The table below lists the band gap, formation energy and volume per atom of 9 crystals of 5 elements, all calculated with r2SCAN in the unnamed code.

| crystal | structure | band gap (eV) | formation energy (eV/atom) | volume per atom (Å³) |
|---|---|---|---|---|
| ZrHfTiAlN | Pmma | 0.00 | −1.0651 | 16.0 |
| Si6GeSn2PbC6 | Pm | 0.00 | 0.2591 | 15.7 |
| Sr2Ti2Sb2OF2 | I4/mmm | 0.00 | −2.4714 | 19.7 |
| Al2InB3Sb3As3 | Cm | 0.00 | 0.2205 | 21.7 |
| AlGaIn2SeS5 | P1 | 1.19 | −0.8095 | 20.5 |
| Al3In3SbAs3P2 | P31m | 1.20 | −0.4462 | 25.6 |
| Mg2ZnCd2HgTe6 | P1 | 1.37 | −0.6601 | 33.6 |
| ZnAlGaSiAs4 | I-4 | 1.60 | −0.4100 | 22.1 |
| SiGeSnCO8 | Imm2 | 2.83 | −1.6694 | 11.7 |

In this set of crystals, the volume per atom shows no clear dependence on the band gap. Splitting the table by whether the crystals contain silicon gives mean band gaps of 1.48 eV for those 3 and 0.63 eV for the rest.